Crystals that contain tungsten: calculated formation energy, elastic constant C13, elastic constant C33 and Debye temperature

The table below lists the formation energy, elastic constant C13, elastic constant C33 and Debye temperature of 12 crystals that contain tungsten, which I calculated with PBEsol in the unnamed plane-wave code.

```
crystal,formation energy (eV/atom),C13 (GPa),C33 (GPa),elastic Debye temperature (K)
BaWO4 (I4_1/a),-2.6997,43.9,83.4,259
TaWGe (P3m1),0.2620,158.3,280.0,277
TiTaW2 (P4mm),-0.0193,165.1,291.1,292
Ta2PtW (P4/mmm),-0.2815,236.4,333.8,283
NbAlWC (P6_3mc),-0.3332,153.5,340.1,511
Ti2Ru3W (P4/mmm),-0.4200,199.4,389.0,436
WSiC2 (R3m),0.2979,125.7,461.9,540
NbAl2W5 (P-4m2),-0.1187,131.2,483.3,418
VWSi4 (P4/mmm),-0.4985,96.6,493.4,679
NbWC (P3m1),-0.3551,180.3,510.4,507
TaCo6W (P-6m2),-0.2103,171.3,558.3,497
Zr2W3N5 (P-6m2),-0.9046,184.1,640.6,578
```

The Debye temperature ranged from 259 K for BaWO4 up to 679 K for VWSi4. There was a general tendency for a higher Debye temperature to go with a higher elastic constant C33.

NbAlWC and NbAl2W5 did not fit this. The Debye temperature of NbAlWC was higher (511 K against 418 K), but its elastic constant C33 was lower, 340.1 GPa against 483.3 GPa. I split the table into the 4 crystals that contain tantalum and the remainder. The mean Debye temperature was 337 K for the first group and 491 K for the second.